The table below lists effective electron mass, mean nearest-neighbour distance and minimum direct gap for 9 crystals of space group P-3m1. These are calculated values, obtained with PBEsol using VASP.

<table>
<tr><th>crystal</th><th>electron mass (mₑ)</th><th>mean nearest-neighbour distance (Å)</th><th>minimum direct gap (eV)</th></tr>
<tr><td>SiGeO4</td><td>0.5</td><td>1.652</td><td>3.88</td></tr>
<tr><td>K2AgBr3</td><td>0.3</td><td>3.063</td><td>2.39</td></tr>
<tr><td>Rb2LiRhBr6</td><td>1.0</td><td>2.711</td><td>1.42</td></tr>
<tr><td>Th2ZrO6</td><td>1.5</td><td>2.274</td><td>3.91</td></tr>
<tr><td>LaYAl2O6</td><td>0.4</td><td>1.944</td><td>3.69</td></tr>
<tr><td>YGa2N3</td><td>0.3</td><td>2.200</td><td>1.34</td></tr>
<tr><td>Mg4CdSnO6</td><td>0.8</td><td>2.174</td><td>1.21</td></tr>
<tr><td>LaAl2BiO6</td><td>0.5</td><td>1.962</td><td>2.47</td></tr>
<tr><td>GaInAg2O4</td><td>0.3</td><td>2.067</td><td>1.21</td></tr>
</table>

The largest mean nearest-neighbour distance in the table belongs to K2AgBr3 (3.063 Å), and the smallest to SiGeO4 (1.652 Å). In this table there is no clear relation between the mean nearest-neighbour distance and the minimum direct gap. The mean nearest-neighbour distance is almost identical for LaYAl2O6 (1.944 Å) and LaAl2BiO6 (1.962 Å), while the minimum direct gap is quite different: 3.69 eV against 2.47 eV. Calculations of this kind do not tell us whether all of these crystals can actually be made, and some of them exist only on paper.